Point defects in crystals that contain hafnium and their change in volume per atom and distance to the site's neighbours

The table that follows gathers 15 point defects in crystals that contain hafnium together with their change in volume per atom and distance to the site's neighbours. The values are not measured but calculated, with MACE-MPA-0 as implemented in MACE.

\begin{tabular}{lrrrr}
\hline
crystal & crystal structure & defect & change in volume (\%) & mean distance to neighbours (Å) \\
\hline
HfSi3O8 & C2 & N-doped, cell of 24 atoms & -5.164 & 1.690 \\
HfTiSi4 & F222 & W-doped, cell of 36 atoms & -1.600 & 2.684 \\
Hf2SiGeO8 & I-4 & Nb-doped, cell of 24 atoms & -0.787 & 2.174 \\
HfNbN2 & P-6m2 & 25\% W & -0.747 & 2.208 \\
ZrHfC2 & P4/mmm & N-doped, cell of 32 atoms & -0.604 & 2.348 \\
CaMg4Hf & P-6m2 & 16.7\% Y & -0.599 & 3.509 \\
HfTaNb2C4 & Cmmm & 25\% O & -0.598 & 2.327 \\
HfTiN2 & P4/mmm & Na-doped, cell of 32 atoms & -0.422 & 2.243 \\
Zr3HfN4 & Pm-3m & C-doped, cell of 64 atoms & 0.160 & 2.272 \\
HfNF & half-Heusler & Zr-doped, cell of 48 atoms & 0.223 & 2.260 \\
HfGeSn2N4 & Cm & V-doped, cell of 32 atoms & 0.241 & 1.846 \\
HfCo2Sn & Heusler & Ni-doped, cell of 32 atoms & 0.256 & 2.690 \\
HfO2 & P4\_2/mnm & N-doped, cell of 24 atoms & 0.263 & 2.064 \\
Sr3Hf2TaO9 & P4/mmm & N-doped, cell of 30 atoms & 0.530 & 2.020 \\
Hf3TiO8 & I-42m & La-doped, cell of 24 atoms & 8.147 & 2.455 \\
\hline
\end{tabular}

I can see no clear relation between distance to the site's neighbours and change in volume per atom in this table. Of the crystals in the table, CaMg4Hf with 16.7% Y has the largest distance to the site's neighbours, 3.509 Å, and N-doped HfSi3O8 the smallest, 1.690 Å.